Computed formation energy and mean nearest-neighbour distance for crystals that contain cobalt

Calculations with r2SCAN-L in VASP 6.6.1 give the formation energy and mean nearest-neighbour distance of 9 crystals that contain cobalt, collected in the table. Mean atomic masses follow from the composition and are not outputs of the calculations.

| crystal | structure | mean atomic mass (u) | formation energy (eV/atom) | mean nearest-neighbour distance (Å) |
|---|---|---|---|---|
| CoNiSi2 | Pmc2_1 | 43.4 | −0.43 | 2.267 |
| MnCo2Ge | Heusler | 61.4 | −0.27 | 2.471 |
| Co6NiPd | Pmm2 | 64.8 | 0.04 | 2.459 |
| Co6PdRu | Pmm2 | 70.1 | 0.14 | 2.464 |
| HfV3Co4 | Im-3m | 70.9 | −0.18 | 2.571 |
| CoSn | P6/mmm | 88.8 | −0.02 | 2.602 |
| Co2ReGe | Heusler | 94.2 | 0.25 | 2.554 |
| MnCoAuGe | F-43m | 95.9 | 0.14 | 2.694 |
| Co2IrSn3 | Cmmm | 111.0 | −0.09 | 2.640 |

Crystals with a higher mean atomic mass tend to have a larger mean nearest-neighbour distance as well. Compared with MnCo2Ge, Co6NiPd has a higher mean atomic mass, 64.8 u against 61.4 u, and nevertheless a smaller mean nearest-neighbour distance, 2.459 Å against 2.471 Å. MnCoAuGe has the largest mean nearest-neighbour distance in the table at 2.694 Å, while CoNiSi2 has the smallest at 2.267 Å.